I used GPAW with PBEsol to calculate the volume per atom and minimum direct gap of 12 crystals of space group P-3m1 that contain selenium. The table collects the results.

```
crystal	volume per atom (Å³)	minimum direct gap (eV)
RbAu3Se2	28.1	1.599
MgPb2Se3	25.7	0.390
BaAg2Se2	25.5	0.481
CdPb2SeS2	24.3	0.617
Mg3Te2Se	23.8	1.466
Mg2PbSe3	22.9	1.177
ScAgSe2	20.8	0.948
La2SeO2	20.2	2.489
KLiNb2Se4	19.8	1.340
Y2SeO2	16.8	2.363
RbNaSeO4	16.2	3.658
Hf2SeN2	14.7	1.760
```

- In this table the largest volume per atom belongs to RbAu3Se2, with 28.1 Å³, and the smallest volume per atom to Hf2SeN2, with 14.7 Å³.
- I find that a larger minimum direct gap usually goes with a smaller volume per atom here.
- The tendency does not hold for RbAu3Se2 and ScAgSe2. The minimum direct gap of RbAu3Se2 is larger (1.599 eV against 0.948 eV), but its volume per atom (28.1 Å³) is larger than that of ScAgSe2 (20.8 Å³).
- For the crystals that contain oxygen, 3 in all, the volume per atom averages 17.7 Å³, while the others average 22.8 Å³.